The table below gives the formation energies of 9 crystals that contain tin, calculated with PBEsol in Quantum ESPRESSO 7.5. The column of mean atomic mass follows directly from each formula rather than from the calculations. Whether every crystal listed here can actually be made is not established by these calculations. Some are known only on paper.

```
crystal             formation energy (eV/atom)  mean atomic mass (u)
Al3AgSn (Cm)                            0.0630                 61.51
VSn3O8 (P2)                            -1.8671                 44.59
Si8Sn5C (R3m)                           0.3899                 59.30
Si5Ge4SnC2 (Pm)                         0.2362                 47.81
Si7Ge3Sn4 (Imm2)                        0.1096                 63.52
Ge3Sn2Te2Se3 (R3m)                     -0.2545                 94.74
ZrAg5Sn2 (Pmm2)                        -0.0923                108.50
SiSnPb2O8 (P2)                         -1.5202                 57.43
CuPdSn2 (P-3m1)                        -0.3151                101.85
```

In this table the formation energy and the mean atomic mass show no clear relation. The values of formation energy span the interval between VSn3O8, with -1.8671 eV/atom, and Si8Sn5C, with 0.3899 eV/atom.